### Computed values of effective electron mass and minimum direct gap for crystals of three elements

For 14 crystals of three elements, the effective electron mass and minimum direct gap were calculated with WC, using Quantum ESPRESSO, and the results are collected in the following table. The geometries were taken from an earlier relaxation carried out with PBE. The column of mean atomic masses was derived from the formulas, not from the calculations.

```
crystal   structure  mean atomic mass (u)  electron mass (mₑ)  minimum direct gap (eV)
NaHO           Cmcm                 13.33               0.491                      2.8
B2PN           P3m1                 16.65               0.411                      0.9
MgZnO2         P3m1                 30.42               0.245                      1.4
Si5PbN8        R-3m                 32.83               0.287                      0.9
Al4AsP3        Amm2                 34.47               0.303                      1.3
LiGaS2        I-42d                 35.20               0.330                      2.7
Al4SbP3        Amm2                 40.33               0.297                      0.4
LaScO3         P3m1                 46.37               1.007                      3.6
BiAsO4         Cmcm                 57.98               0.489                      2.2
ZrHf3O8       P-4m2                 62.89               1.067                      4.3
In2CdS4      spinel                 67.18               0.093                      1.0
La3LuO6         R-3                 68.77               0.552                      3.8
Na2ZnTe2     P2_1/c                 73.31               0.165                      1.6
CdPbTe2        P3m1                143.70               0.170                      0.6
```

The largest minimum direct gap in the table is found for ZrHf3O8, at 4.3 eV, and the smallest minimum direct gap for Al4SbP3, at 0.4 eV. On the whole, a larger minimum direct gap is accompanied by a larger effective electron mass, though some exceptions occur.

An exception to this is found in Na2ZnTe2 and B2PN. The minimum direct gap of Na2ZnTe2 is larger (1.6 eV against 0.9 eV), yet its effective electron mass is smaller, at 0.165 mₑ compared with 0.411 mₑ. A mean minimum direct gap of 3.0 eV is obtained for the 6 crystals that contain oxygen, and one of 1.2 eV for the rest.